This exercise uses calculated data for 16 crystals that contain bismuth. The table gives Fermi velocity and volume per atom, obtained with PBEsol in GPAW. The mean atomic masses require no calculation. They are taken from the formulas.

| crystal | structure | mean Fermi velocity (×10⁵ m/s) | mean atomic mass (u) | volume per atom (Å³) |
|---|---|---|---|---|
| BiSb | wurtzite | 3.52 | 165 | 40.0 |
| CdSiBi2 | P3m1 | 4.30 | 140 | 33.4 |
| PbBi | R-3m | 13.38 | 208 | 32.7 |
| CuBiTe2 | R3m | 4.25 | 132 | 31.4 |
| LaLuBiSb | R3m | 6.22 | 161 | 31.0 |
| YPbBi2 | P4/mmm | 7.24 | 179 | 28.6 |
| InBi | CsCl type | 11.75 | 162 | 27.8 |
| PtBi2 | I4/mmm | 7.67 | 204 | 24.3 |
| Ag2Bi | R-3m | 10.74 | 142 | 21.5 |
| SnBiF | P-6m2 | 7.09 | 116 | 21.4 |
| NiBi | rock salt | 8.58 | 134 | 19.2 |
| CuAgPdBi | P3m1 | 7.43 | 122 | 18.4 |
| AuPd2Bi | Heusler | 7.90 | 155 | 17.8 |
| CoCuAgBi | P3m1 | 2.51 | 110 | 17.5 |
| LiPdRhBi | F-43m | 4.28 | 106 | 16.1 |
| NiCu2Bi | Heusler | 6.01 | 99 | 14.9 |

Of all the crystals, BiSb has the largest volume per atom, with 40.0 Å³. At the other end stands NiCu2Bi, with 14.9 Å³. Compare any two crystals in the table. In most cases, the one with the larger volume per atom also has the higher mean atomic mass. An example against the trend is CdSiBi2 compared with PtBi2. With 33.4 Å³ against 24.3 Å³, CdSiBi2 has the larger volume per atom. Its mean atomic mass, however, is lower: 140 u against 204 u. Some crystals here contain palladium, namely 3 of them. Their volume per atom averages 17.4 Å³. The rest average 26.4 Å³.